# Calculated values for crystals of space group Cmcm that contain boron: formation energy and mean nearest-neighbour distance

For 8 crystals of space group Cmcm that contain boron, the formation energy and mean nearest-neighbour distance were computed with UPET using PET-OMat-S. The values are collected in the table below. As for the mean atomic mass, it follows from the formula alone and is not a product of the calculations.

| crystal | formation energy (eV/atom) | mean nearest-neighbour distance (Å) | mean atomic mass (u) |
|---|---|---|---|
| Re3B | -0.1998 | 2.2493 | 142.4 |
| WB | -0.3493 | 2.1035 | 97.3 |
| Mo3B | -0.1845 | 2.3286 | 74.7 |
| NbB | -0.7625 | 2.1535 | 51.9 |
| Fe3B | -0.2144 | 2.1018 | 44.6 |
| CoB | -0.3653 | 1.9512 | 34.9 |
| FeB | -0.3775 | 1.9721 | 33.3 |
| CrB | -0.5312 | 1.9654 | 31.4 |

Broadly speaking, mean atomic mass and mean nearest-neighbour distance move together: the crystals whose mean atomic mass is higher mostly show a larger mean nearest-neighbour distance. A comparison of Re3B with Mo3B runs the other way. With 142.4 u against 74.7 u, the mean atomic mass of Re3B is higher, while its mean nearest-neighbour distance, 2.2493 Å against 2.3286 Å, is smaller. The largest mean nearest-neighbour distance in the table, 2.3286 Å, belongs to Mo3B, whereas CoB has the smallest, 1.9512 Å.